Crystals of space group Cmmm: formation energy, maximum zone-centre phonon frequency without LO shift and volume per atom

The table lists the formation energy, maximum zone-centre phonon frequency without LO shift and volume per atom of 10 crystals of space group Cmmm, calculated with PET-MAD-S 1.6 in UPET.

```
crystal    formation energy (eV/atom)  max. phonon at Γ, no LO shift (cm⁻¹)  volume per atom (Å³)
SrMgC4                           0.08                                1962.2                 16.91
GaIn3P4                         -0.07                                 303.7                 19.88
NbSbSe4                         -0.38                                 217.6                 26.83
TiTaAl6                         -0.41                                 373.1                 15.60
TiWC                            -0.46                                 796.7                 12.69
TaNb3C4                         -0.71                                 585.1                 11.29
TiTa5C6                         -0.81                                 629.6                 10.96
Ti2TaNbN4                       -1.55                                 603.8                 10.15
K2YTe2F                         -1.94                                 184.4                 31.23
Cs4Br3Cl                        -2.17                                 114.0                 39.10
```

The volume per atom mostly falls as the maximum zone-centre phonon frequency without LO shift rises across the table. Compared with TaNb3C4, SrMgC4 has the higher maximum zone-centre phonon frequency without LO shift (1962.2 cm⁻¹ against 585.1 cm⁻¹) and still the larger volume per atom (16.91 Å³ against 11.29 Å³).

The largest volume per atom is found for Cs4Br3Cl and the smallest for Ti2TaNbN4, with 39.10 Å³ and 10.15 Å³. Averaged over the 4 crystals that contain tantalum, the volume per atom is 12.00 Å³, against 24.44 Å³ for the rest.